Below are density of states near the Fermi level, mean nearest-neighbour distance and density for 10 crystals of space group C2/m that contain carbon. These are calculated values, obtained with PBEsol in VASP 6.6.1.

| crystal | DOS within 0.2 eV of the Fermi level (states/eV per atom) | mean nearest-neighbour distance (Å) | density (g/cm³) |
|---|---|---|---|
| HfTiC2 | 0.1 | 2.202 | 9.348 |
| HfTa4C5 | 0.3 | 2.221 | 14.300 |
| ZrTaC2 | 0.3 | 2.236 | 10.445 |
| Ta2Nb2CN3 | 0.3 | 2.192 | 11.840 |
| ZrHfMo2C4 | 0.3 | 2.204 | 9.483 |
| TiTa2VC4 | 0.4 | 2.147 | 10.368 |
| Ti2VCrC4 | 0.5 | 2.070 | 5.624 |
| Ti2Ta2Nb2C3 | 0.5 | 2.125 | 9.348 |
| Cr2Al2C3 | 0.5 | 1.956 | 4.492 |
| Cr2Mo2C3 | 0.7 | 1.983 | 7.629 |

Where the density of states near the Fermi level is higher, the mean nearest-neighbour distance is mostly smaller. The tendency does not hold for ZrTaC2 and HfTiC2. Here ZrTaC2 has the higher density of states near the Fermi level, 0.3 states/eV per atom against 0.1 states/eV per atom, but a larger mean nearest-neighbour distance, 2.236 Å against 2.202 Å.